Computed lattice parameter c, elastic constant C44 and elastic constant C13 of crystals of space group P312 that contain tungsten

We calculate the lattice parameter c, elastic constant C44 and elastic constant C13 of 6 crystals of space group P312 that contain tungsten with MACE-MPA-0, using MACE, and collect the results in the table below.

```
crystal,c (Å),C44 (GPa),C13 (GPa)
NbAl10W,8.8324,80.0,86
Al10WMo,8.7985,76.7,91
Al7Ir3WMo,8.3928,72.6,113
Al7Rh3WMo,8.3599,72.4,106
TiAl10W,8.8771,70.0,79
Al7Ni3WMo,8.3771,70.0,93
```

Crystals with a higher elastic constant C13 mostly have a smaller lattice parameter c. A case that does not fit is the comparison of Al7Ir3WMo (elastic constant C13 113 GPa, lattice parameter c 8.3928 Å) with Al7Rh3WMo (elastic constant C13 106 GPa, lattice parameter c 8.3599 Å), where the higher elastic constant C13 is accompanied by a larger lattice parameter c. Among the crystals, TiAl10W reaches the largest lattice parameter c with 8.8771 Å, while Al7Rh3WMo shows the smallest lattice parameter c with 8.3599 Å.